Below are 13 crystals of space group R-3m that contain carbon with their bulk modulus, mean nearest-neighbour distance, transverse speed of sound and shear modulus, as calculated in SevenNet 0.13.0 with SevenNet-0.

```
crystal    bulk modulus (GPa)  mean nearest-neighbour distance (Å)  transverse speed of sound (km/s)  shear modulus (GPa)
Hf5CN4                    267                                 2.26                             2.779                  104
Hf6TaC7                   261                                 2.30                             3.372                  146
CrMoC2                    251                                 2.11                             2.309                   39
Hf6AlC7                   243                                 2.29                             3.451                  137
TaVCN                     242                                 2.14                             2.355                   59
Zr4C3O                    227                                 2.29                             3.935                  104
ScZrC2                    205                                 2.35                             4.861                  119
Zr4HfC2O3                 198                                 2.28                             2.317                   43
Nb2SiC                    197                                 2.34                             3.069                   62
ErVC2                     194                                 2.21                             3.148                   85
HfCrC2                    191                                 2.15                             3.301                  110
TiNb2C                    172                                 2.38                             2.329                   37
In4C3                     134                                 2.23                             2.676                   50
```

The transverse speed of sound ranges from 2.309 km/s for CrMoC2 up to 4.861 km/s for ScZrC2. On the whole, the transverse speed of sound and the shear modulus go up together: a higher transverse speed of sound tends to come with a higher shear modulus.

The trend breaks for Zr4C3O and Hf6TaC7. Zr4C3O has a transverse speed of sound of 3.935 km/s and Hf6TaC7 one of 3.372 km/s, yet the shear modulus is 104 GPa for Zr4C3O and 146 GPa for Hf6TaC7, so lower for Zr4C3O. If we split the table, the 3 crystals that contain zirconium average 3.704 km/s in transverse speed of sound, and the remaining ones 2.879 km/s.